## Maximum atomic spin moment and gap between filled and empty levels calculated for point defects in crystals that contain oxygen

The following table reports calculated maximum atomic spin moment and gap between filled and empty levels for 7 point defects in crystals that contain oxygen, obtained with r2SCAN+rVV10 in VASP. The structures entering the calculations were taken from an earlier relaxation with r2SCAN.

```
crystal  crystal structure                                              defect  max. spin moment of an atom (μB)  gap between filled and empty levels (eV)
ZrSiO4            I4_1/amd                          Ta-doped, cell of 48 atoms                              0.75                                       1.0
Ta2O5                 C2/c                                                5% N                              0.54                                       0.8
Na3BiO4               P2/c                          Zr-doped, cell of 32 atoms                              0.40                                       0.2
Cu2O                 Pn-3m                          Cr-doped, cell of 24 atoms                              3.96                                       0.1
Ga2CdO4             spinel                 Cd-on-Ga antisite, cell of 28 atoms                              0.12                                       0.0
GeO2                  Pbcn                                              25% Ag                              0.36                                       0.0
Al2CO                P-6m2  Al vacancy (next to 3 C and 2 O), cell of 31 atoms                              0.15                                       0.0
```

A larger gap between filled and empty levels is, for most of the crystals, accompanied by a larger maximum atomic spin moment. For Ta2O5 with 5% N and Cr-doped Cu2O the trend is reversed: Ta2O5 with 5% N has the larger gap between filled and empty levels of the two (0.8 eV against 0.1 eV), while its maximum atomic spin moment is smaller (0.54 μB against 3.96 μB).